## Crystals of the CsCl type: net spin moments per atom

Below are the net spin moments per atom of 19 crystals of the CsCl type. They were calculated with r2SCAN. The program was VASP 6.6.1. All structures had already been relaxed with PBEsol. This is a different method from the one used for the values. The column for mean atomic mass needs no calculation. It is taken from the chemical formula.

| crystal | mean atomic mass (u) | net moment per atom (μB) |
|---|---|---|
| GdMg | 90.78 | 3.95 |
| GdCu | 110.40 | 3.63 |
| SmCd | 131.38 | 2.96 |
| FeCo | 57.39 | 2.39 |
| MnPd | 80.68 | 2.27 |
| FeRh | 79.38 | 2.19 |
| MnCo | 56.94 | 2.03 |
| FeNi | 57.27 | 1.87 |
| FePd | 81.13 | 1.78 |
| CoRu | 80.00 | 1.71 |
| CoPt | 127.01 | 1.21 |
| CoPd | 82.68 | 1.20 |
| TmZn | 117.16 | 0.79 |
| RuRe | 143.64 | 0.53 |
| TiCo | 53.40 | 0.45 |
| AlFe | 41.41 | 0.38 |
| BeCo | 33.97 | 0.23 |
| NiCu | 61.12 | 0.12 |
| MnHg | 127.76 | 0.00 |

The net spin moment per atom ranges from 0.00 μB for MnHg to 3.95 μB for GdMg. Sorting these crystals by mean atomic mass gives no clear pattern in the net spin moment per atom.